# Basal-plane thermal expansion coefficient at 300 K, entropy at 298 K and minimum optical phonon frequency of crystals of space group I4/mmm

Using PET-OMAD-S in UPET, we calculated the basal-plane thermal expansion coefficient at 300 K, entropy at 298 K and minimum optical phonon frequency of 11 crystals of space group I4/mmm, and the results are listed below. The column for mean atomic mass is taken from the formula of each crystal, not from the calculations.

\begin{tabular}{lrrrr}
\hline
crystal & basal-plane thermal expansion coefficient at 300 K (×10⁻⁶/K) & mean atomic mass (u) & entropy at 298 K (J/(K·mol of atoms)) & min. optical phonon at Γ (cm⁻¹) \\
\hline
Sc3GaN4 & 14.7 & 32.6 & 17.6 & 110.1 \\
Rb2HgO2 & 36.8 & 80.7 & 40.0 & 60.8 \\
BePd2 & 10.8 & 74.0 & 27.9 & 102.6 \\
TiGa3 & 11.4 & 64.3 & 33.1 & 113.1 \\
Sc2InN3 & 9.4 & 41.1 & 18.7 & 133.2 \\
K2HgO2 & 38.2 & 62.2 & 35.2 & 83.3 \\
NbW2 & 5.5 & 153.5 & 32.5 & 148.4 \\
Na2HgO2 & 27.2 & 55.7 & 29.6 & 112.6 \\
TaGa3 & 16.7 & 97.5 & 36.1 & 95.5 \\
ScAg2 & 12.1 & 86.9 & 37.7 & 129.3 \\
WSi2 & 6.9 & 80.0 & 22.1 & 258.2 \\
\hline
\end{tabular}

There is a general tendency for the basal-plane thermal expansion coefficient at 300 K to be smaller in crystals whose minimum optical phonon frequency is higher. Exceptions exist. For Na2HgO2, the minimum optical phonon frequency is 112.6 cm⁻¹ and the basal-plane thermal expansion coefficient at 300 K 27.2 ×10⁻⁶/K, for BePd2 they are 102.6 cm⁻¹ and 10.8 ×10⁻⁶/K, so the minimum optical phonon frequency of Na2HgO2 is higher while its basal-plane thermal expansion coefficient at 300 K is larger. The 3 crystals that contain oxygen have a mean minimum optical phonon frequency of 85.6 cm⁻¹. The rest average 136.3 cm⁻¹.